Values of distance to the site's neighbours and change in volume per atom are given for 8 point defects in crystals that contain titanium. All were calculated with MACE-MPA-0 in MACE 0.3.16.

| crystal | crystal structure | defect | mean distance to neighbours (Å) | change in volume (%) |
|---|---|---|---|---|
| Ti2Cu | I4/mmm | 20% Ni | 2.765 | −0.933 |
| TiAl3Mo3 | R3 | V-doped, cell of 35 atoms | 2.720 | −0.541 |
| Ti2MnCo | Heusler | V-doped, cell of 32 atoms | 2.530 | −0.672 |
| HfTiNO | R3m | 14.3% F | 2.430 | 1.312 |
| Hf2TiVN4 | P2/m | Bi-doped, cell of 32 atoms | 2.369 | 5.186 |
| TiTaC2 | R-3m | Zr-doped, cell of 32 atoms | 2.274 | 1.124 |
| NaTiO2 | R-3m | Co-doped, cell of 28 atoms | 2.258 | 0.259 |
| HfTiGe2O8 | Cmmm | Sb-doped, cell of 24 atoms | 2.022 | 3.402 |

Ti2Cu with 20% Ni has the smallest change in volume per atom in the table, at −0.933 %. The largest change in volume per atom, 5.186 %, is found for Bi-doped Hf2TiVN4. The table shows a tendency for the distance to the site's neighbours to be smaller in crystals whose change in volume per atom is larger. An exception is HfTiNO with 14.3% F: its change in volume per atom is larger than that of Co-doped NaTiO2 (1.312 % against 0.259 %), but its distance to the site's neighbours is larger (2.430 Å against 2.258 Å). Among the 3 crystals that contain hafnium, the change in volume per atom averages 3.300 %. The other crystals average −0.153 %.